## Table: mean nearest-neighbour distance and density for crystals of space group Fd-3m

Below are 7 crystals of space group Fd-3m with their mean nearest-neighbour distance and density, as calculated in MACE with MACE-MPA-0+D3(BJ). The mean atomic mass column is taken from the formula rather than from the calculations.

```
crystal,mean atomic mass (u),mean nearest-neighbour distance (Å),density (g/cm³)
Hf3N4,84.50,2.096,10.89
SnO2,50.24,1.937,2.80
In2Ge2O7,44.26,1.962,6.84
GeO2,34.88,1.729,2.73
Ca2Nb2O7,34.36,2.074,4.29
SiO2,20.03,1.611,1.94
CO2,14.67,1.360,2.36
```

In terms of mean nearest-neighbour distance, CO2 sits at the low end with 1.360 Å and Hf3N4 at the high end with 2.096 Å. On the whole, the density and the mean nearest-neighbour distance go up together: a higher density tends to come with a larger mean nearest-neighbour distance. In2Ge2O7 and Ca2Nb2O7 do not follow this. The density of In2Ge2O7 is higher (6.84 g/cm³ versus 4.29 g/cm³), but its mean nearest-neighbour distance of 1.962 Å is smaller than the 2.074 Å of Ca2Nb2O7.